## Crystals of space group P6_3/mmc that contain copper and their formation energy and mean nearest-neighbour distance

Each row is one of 12 crystals of space group P6_3/mmc that contain copper. The columns give the formation energy and mean nearest-neighbour distance. These were calculated in UPET with PET-OMAD-S.

```
crystal	formation energy (eV/atom)	mean nearest-neighbour distance (Å)
Cu3As	0.1159	2.401
BaCuP	-0.7570	2.692
Al3Cu	0.0351	2.499
SrCuSb	-0.7069	2.846
KCuP	-0.2297	2.619
SrCuP	-0.8542	2.614
Li2CuP	-0.5788	2.420
GaCu3	-0.1258	2.558
CuAu2	0.0051	2.604
Li2CuSb	-0.4128	2.633
CuAgN	0.7508	2.176
Cu3Sn	-0.0231	2.601
```

Crystals with a higher formation energy mostly have a smaller mean nearest-neighbour distance. Compare CuAu2 and Li2CuP. CuAu2 has a higher formation energy, 0.0051 eV/atom against −0.5788 eV/atom. Yet its mean nearest-neighbour distance is larger, 2.604 Å against 2.420 Å. The 4 crystals that contain phosphorus have a mean formation energy of −0.6049 eV/atom. The others have a mean of −0.0452 eV/atom.